**Crystals that contain sulfur: shear modulus, volume per atom and Debye temperature**

The table lists the shear modulus, volume per atom and Debye temperature of 8 crystals that contain sulfur. All values were calculated with PET-OMat-S in UPET.

```
crystal            shear modulus (GPa)  volume per atom (Å³)  elastic Debye temperature (K)
Zn2Pb3Se2S3 (Cm)                  11.6                28.150                          153.7
MgZnCd2TeS3 (P1)                  19.2                26.052                          238.6
Hf4Te3S5 (Cm)                     23.8                26.397                          210.6
Be3Hg2Se3S2 (R3m)                 29.4                20.823                          271.5
Zn5HgS6 (Pm)                      29.8                21.211                          302.7
MgBe3HgS5 (R3m)                   35.6                18.268                          388.2
Zn3Al3As2PS3 (Cm)                 37.5                21.453                          385.9
TaFeS2O2 (P2/m)                   48.3                15.299                          379.7
```

Zn2Pb3Se2S3 has the largest volume per atom here, 28.150 Å³. TaFeS2O2 has the smallest, 15.299 Å³. The volume per atom and the shear modulus tend to move in opposite directions. A larger volume per atom mostly comes with a lower shear modulus. An exception appears with Zn3Al3As2PS3 and Be3Hg2Se3S2. Of the two, Zn3Al3As2PS3 has the larger volume per atom: 21.453 Å³ versus 20.823 Å³. Its shear modulus, however, is higher: 37.5 GPa versus 29.4 GPa. The mean volume per atom is 24.216 Å³ for the 4 crystals that contain zinc. It is 20.197 Å³ for the others.

Keep one limit in mind. Such calculations cannot show that every crystal here can be made. Some have only been described on paper.